Volumes per atom of crystals that contain nitrogen

Here are 12 crystals that contain nitrogen with their volumes per atom. The values were calculated with PBE, using VASP 6.6.1. The mean atomic mass is not a result of the calculations. It follows directly from the formula.

```json
[
  {"crystal": "W2SnN3", "structure": "P6/mmm", "mean atomic mass (u)": 88.1, "volume per atom (Å³)": 12.29},
  {"crystal": "Mn3AlN", "structure": "Cmmm", "mean atomic mass (u)": 41.2, "volume per atom (Å³)": 18.98},
  {"crystal": "Ga3PN2", "structure": "P3m1", "mean atomic mass (u)": 44.7, "volume per atom (Å³)": 14.56},
  {"crystal": "GaAlN2", "structure": "P-3m1", "mean atomic mass (u)": 31.2, "volume per atom (Å³)": 9.25},
  {"crystal": "SiN", "structure": "CsCl type", "mean atomic mass (u)": 21.0, "volume per atom (Å³)": 8.92},
  {"crystal": "Ti2Ta3N5", "structure": "P-6m2", "mean atomic mass (u)": 70.9, "volume per atom (Å³)": 10.53},
  {"crystal": "LuSiN2", "structure": "P-3m1", "mean atomic mass (u)": 57.8, "volume per atom (Å³)": 10.32},
  {"crystal": "MgSi3N", "structure": "Pm", "mean atomic mass (u)": 24.5, "volume per atom (Å³)": 16.31},
  {"crystal": "Si2N", "structure": "antifluorite", "mean atomic mass (u)": 23.4, "volume per atom (Å³)": 13.26},
  {"crystal": "Al3N2", "structure": "R-3m", "mean atomic mass (u)": 21.8, "volume per atom (Å³)": 10.01},
  {"crystal": "ScGa2N3", "structure": "P3m1", "mean atomic mass (u)": 37.7, "volume per atom (Å³)": 12.73},
  {"crystal": "B2BiN", "structure": "P-4m2", "mean atomic mass (u)": 61.2, "volume per atom (Å³)": 12.86}
]
```

Knowing the mean atomic mass of a crystal here tells you little about its volume per atom.

The volumes from PBE are usually a little larger than measured, which puts the densities a little too low.